Calculated values (r2SCAN, the unnamed code) of the density and formation energy for 14 crystals of space group P6_3/mmc that contain silver follow. Unlike the other columns, the mean atomic mass needs no calculation beyond the formula.

```
crystal   mean atomic mass (u)  density (g/cm³)  formation energy (eV/atom)
Ag3Pd                    107.5             10.7                     −0.0687
Ag2SiPb                  112.8              8.3                      0.5789
Ag3Pt                    129.7             12.9                     −0.0045
BaAgBi                   151.4              7.5                     −0.7935
Mg3ZnAg2                  59.0              5.2                      0.0749
In3Ag                    113.1              7.0                      0.0575
Al3Ag                     47.2              4.4                      0.2368
AlAgS2                    49.7              4.2                     −0.8764
YAgO2                     57.2              5.8                     −2.4913
MgAg3                     87.0              8.3                     −0.1226
TiAg3                     92.9              8.9                      0.1401
AgSiPb                   114.4              8.7                      0.5244
Zn2Ag                     79.5              8.8                     −0.0286
LiAgGe                    62.5              6.2                     −0.1204
```

Density and mean atomic mass tend to rise together in this table. Compare Ag3Pd with BaAgBi: density 10.7 g/cm³ against 7.5 g/cm³, mean atomic mass 107.5 u against 151.4 u. The density of Ag3Pd is higher, yet its mean atomic mass is lower. The volume per atom of BaAgBi is 33.5 Å³, that of Ag3Pd only 16.6 Å³. This outweighs the heavier atoms of BaAgBi, which is therefore the less dense crystal. One more exception: for Zn2Ag the density is higher than for In3Ag, 8.8 g/cm³ compared with 7.0 g/cm³, but the mean atomic mass is lower, 79.5 u compared with 113.1 u. Density is mean atomic mass over volume per atom. For In3Ag the heavier atoms are outweighed by the larger volume per atom (26.9 Å³ against 15.0 Å³), so In3Ag is less dense than Zn2Ag. The highest density in the table belongs to Ag3Pt (12.9 g/cm³), the lowest to AlAgS2 (4.2 g/cm³).